# Mean nearest-neighbour distance, energy above the bulk and layer spacing of sheets that contain bromine

Calculations with SevenNet-0+D3(BJ) in SevenNet 0.13.0 were carried out for 12 sheets that contain bromine. The table lists the resulting mean nearest-neighbour distance, energy above the bulk and layer spacing.

| crystal | form | mean nearest-neighbour distance (Å) | energy above the bulk (J/m²) | layer spacing (Å) |
|---|---|---|---|---|
| Bi2BrClO2 | 2 layers | 2.59 | 0.378 | 7.8050 |
| NaBiAsBr | 3 layers | 2.78 | 0.906 | 7.4283 |
| Ti2BrN2F | 2 layers | 2.10 | 0.361 | 7.0262 |
| MgGeBr6 | 2 layers | 2.53 | 0.154 | 6.3687 |
| ZrPbBr6 | 2 layers | 2.70 | 0.179 | 6.3034 |
| Mg2Br3Cl | 2 layers | 2.61 | 0.170 | 6.2995 |
| CdGeBr6 | 3 layers | 2.55 | 0.162 | 6.2962 |
| ZnCdBr4 | 2 layers | 2.67 | 0.183 | 6.2953 |
| BiBr3 | 2 layers | 2.89 | 0.180 | 6.2648 |
| NbInP2Br2 | 2 layers | 2.53 | 0.296 | 6.0857 |
| IrBr3 | 2 layers | 2.50 | 0.292 | 6.0268 |
| CuTeBr | 2 layers | 2.50 | 0.428 | 5.4511 |

No clear relation between the mean nearest-neighbour distance and the layer spacing was found in this table. The upper end of the mean nearest-neighbour distance range was 2.89 Å, for BiBr3. The lower end was 2.10 Å, for Ti2BrN2F.